### Calculated band gap and lattice parameter b of crystals of space group Cmm2 that contain germanium

Below are 8 crystals of space group Cmm2 that contain germanium with their band gap and lattice parameter b, all computed with PBEsol using VASP 6.6.1.

| crystal | band gap (eV) | b (Å) |
|---|---|---|
| ZrCo5RuGe6 | 0.000 | 8.912 |
| ZrCo5IrGe6 | 0.000 | 8.895 |
| Zr2GeSnO8 | 2.492 | 6.691 |
| Hf2GeSnO8 | 2.479 | 6.661 |
| Ti2GeSnO8 | 1.566 | 6.501 |
| HfWGe2O8 | 0.000 | 6.458 |
| ZrSiGe2O8 | 2.214 | 6.419 |
| WSiGe2O8 | 0.000 | 6.274 |

A plot of band gap against lattice parameter b for these crystals would show scatter rather than a trend. For Ti2GeSnO8, the lattice parameter b is 6.501 Å and the band gap is 1.566 eV. For HfWGe2O8, they are 6.458 Å and 0.000 eV. The lattice parameters b nearly agree, while the band gaps do not.